# Table of change in volume per atom, distance to the site's neighbours and density of states near the Fermi level for point defects in crystals that contain silicon

The table below lists change in volume per atom, distance to the site's neighbours and density of states near the Fermi level for 8 point defects in crystals that contain silicon. All values were calculated at the r2SCAN+rVV10 level with the unnamed plane-wave code.

```
crystal	crystal structure	defect	change in volume (%)	mean distance to neighbours (Å)	DOS within 0.4 eV of the Fermi level (states/eV per atom)
Mo5SiB2	I4/mcm	5% Cr	-1.1	2.3383	0.6
NiSi	P2_13	6.25% Sn	2.9	2.5431	0.3
AlCo2Si2	P-3m1	Ga-doped, cell of 45 atoms	0.6	2.5776	0.4
Ni3IrSi3Ge	Pm	8.33% Sb	2.5	2.6118	0.3
Ni3PtSi2Ge2	Pm	16.7% Cu	1.5	2.6429	0.3
V3Si	Pm-3n	16.7% Cr	-2.4	2.6869	1.0
Ti3WSi3Ge	Pm	16.7% Al	0.4	2.7969	0.5
SiSnTe	P4/nmm	Br-doped, cell of 24 atoms	-0.1	3.0867	0.4
```

At the upper end of the change in volume per atom range is NiSi with 6.25% Sn with 2.9 %. At the lower end is V3Si with 16.7% Cr with −2.4 %. There is a tendency for the change in volume per atom to be smaller in crystals whose density of states near the Fermi level is higher, with some exceptions. The tendency does not hold for Ti3WSi3Ge with 16.7% Al compared with Br-doped SiSnTe. With a higher density of states near the Fermi level (0.5 states/eV per atom, against 0.4 states/eV per atom for Br-doped SiSnTe), Ti3WSi3Ge with 16.7% Al has a larger change in volume per atom, 0.4 % against −0.1 %. Splitting the table by whether the crystals contain nickel gives mean changes in volume per atom of 2.3 % for those 3 crystals and −0.5 % for the others.